The 11 single layers in the table below are compared by their mean nearest-neighbour distance and work function. Every entry is a calculated value, obtained with r2SCAN as implemented in GPAW 26.7.0.

```
crystal     mean nearest-neighbour distance (Å)  work function (eV)
Ga3Sb2N                                    2.10                4.65
FeS                                        2.16                4.95
ReWS4                                      2.38                4.26
Ta2WS6                                     2.43                6.05
ZrHfTaS6                                   2.50                5.23
MoTeS                                      2.52                4.49
HfTaTeSeS2                                 2.57                4.88
HfSiTe                                     2.77                4.74
ZrTe2                                      2.91                4.93
In2Te3                                     2.93                5.64
LaI2                                       3.39                3.81
```

The largest work function in the table belongs to Ta2WS6 (6.05 eV), the smallest to LaI2 (3.81 eV). No consistent connection between mean nearest-neighbour distance and work function can be read from these values.